**Computed Debye temperature and lattice parameter a of crystals with the cubic perovskite structure**

The table lists 18 crystals with the cubic perovskite structure together with their Debye temperature and lattice parameter a. All values were calculated with PET-OMAD-S in UPET 0.3.1.

\begin{tabular}{lrr}
\hline
crystal & elastic Debye temperature (K) & a (Å) \\
\hline
RbSnI3 & 114.3 & 6.1091 \\
CsPbCl3 & 156.2 & 5.6170 \\
KHgCl3 & 169.2 & 5.2190 \\
RbCdCl3 & 224.6 & 5.1735 \\
CsCdF3 & 272.8 & 4.4644 \\
CsCaH3 & 327.5 & 4.5389 \\
CaWO3 & 337.3 & 3.9358 \\
NbPbO3 & 362.1 & 4.0446 \\
SrWO3 & 384.7 & 3.9714 \\
RbMgF3 & 455.5 & 4.0608 \\
ZrSnO3 & 475.3 & 4.1254 \\
PbTiO3 & 479.1 & 3.9199 \\
BaSnO3 & 495.9 & 4.1258 \\
CaNbO3 & 520.2 & 3.9837 \\
KMgF3 & 540.6 & 3.9915 \\
KTaO3 & 584.6 & 3.9851 \\
KMgH3 & 599.4 & 3.9773 \\
BaTiO3 & 600.1 & 3.9745 \\
\hline
\end{tabular}

The lattice parameter a and the Debye temperature tend to move in opposite directions. A crystal with a larger lattice parameter a usually has a lower Debye temperature. The tendency does not hold everywhere. Take BaSnO3 and CaWO3. The lattice parameter a of BaSnO3 is 4.1258 Å and that of CaWO3 is 3.9358 Å, so BaSnO3 has the larger lattice parameter a. Even so, the Debye temperature of BaSnO3 is higher than that of CaWO3, 495.9 K compared with 337.3 K. CaWO3 has a lattice parameter a of 3.9358 Å and KMgH3 one of 3.9773 Å, so the two are nearly equal in this respect. Their Debye temperature tells a different story: 337.3 K for CaWO3, 599.4 K for KMgH3.